### A table of point defects in crystals that contain ruthenium with their density of states near the Fermi level and change in volume per atom

Here are 9 point defects in crystals that contain ruthenium together with their density of states near the Fermi level and change in volume per atom. These values are calculated, not measured: the method is PBEsol, and the program is Quantum ESPRESSO 7.5.

| crystal | crystal structure | defect | DOS within 0.4 eV of the Fermi level (states/eV per atom) | change in volume (%) |
|---|---|---|---|---|
| ZnRu2Si | P4/mmm | 25% Fe | 0.76 | -2.39 |
| Al3Ru2 | I4/mmm | Ge-doped, cell of 25 atoms | 0.30 | 0.04 |
| AlRu | R-3m | Ga-doped, −1.5% biaxial strain in the (111) plane, cell of 32 atoms | 0.71 | 0.04 |
| AlCuRu2 | Pmn2_1 | 25% Ge | 0.97 | 0.19 |
| TiRuGe | P4/nmm | Zn-doped, cell of 24 atoms | 0.58 | 0.45 |
| TaNbRu2 | P4/mmm | 25% W, −0.8% biaxial strain in the (001) plane | 0.84 | 0.45 |
| Ru | hcp | Sb-doped, cell of 36 atoms | 0.83 | 1.27 |
| RuO2 | rutile | 12.5% F | 0.57 | 1.94 |
| GaRu | P4/mmm | 12.5% In, −1.5% biaxial strain in the (001) plane | 0.83 | 2.17 |

The density of states near the Fermi level ranges from 0.30 states/eV per atom for Ge-doped Al3Ru2 up to 0.97 states/eV per atom for AlCuRu2 with 25% Ge. The change in volume per atom and the density of states near the Fermi level do not seem to follow each other here in any clear way.